I ran LDA calculations in SIESTA 5.4.2 for 7 films that contain iron, and the table below gives the net spin moment per atom, work function and density of states near the Fermi level that came out of them. The crystal structures themselves had been relaxed beforehand with PBEsol.

| crystal | crystal structure | film | net moment per atom (μB) | work function (eV) | DOS within 0.2 eV of the Fermi level (states/eV per atom) |
|---|---|---|---|---|---|
| NbFeCoSi(110) | F-43m | 6.2 Å | 0.00 | 4.3 | 0.86 |
| TiFe2Sn(110) | Heusler | 6.3 Å | 0.46 | 4.4 | 1.10 |
| AlFe(110) | CsCl type | 6.2 Å | 0.74 | 4.8 | 1.26 |
| FeNi3(311) | Cu3Au type | 6.3 Å | 1.21 | 4.6 | 1.09 |
| FeCoNi2(110) | Pmmm | 8.0 Å | 1.40 | 5.2 | 0.97 |
| Fe3CoNiPd(010) | Amm2 | 7.3 Å | 1.81 | 4.6 | 1.07 |
| Fe3Ni(110) | Fm-3m | 7.9 Å | 2.15 | 4.9 | 1.13 |

The work function ranges from 4.3 eV for NbFeCoSi(110) up to 5.2 eV for FeCoNi2(110). The net spin moment per atom and the work function broadly go together here, so that a larger net spin moment per atom usually comes with a larger work function. An example that does not follow the pattern is Fe3CoNiPd(010), whose net spin moment per atom of 1.81 μB exceeds the 0.74 μB of AlFe(110), while the work function of Fe3CoNiPd(010) (4.6 eV) is smaller than that of AlFe(110) (4.8 eV).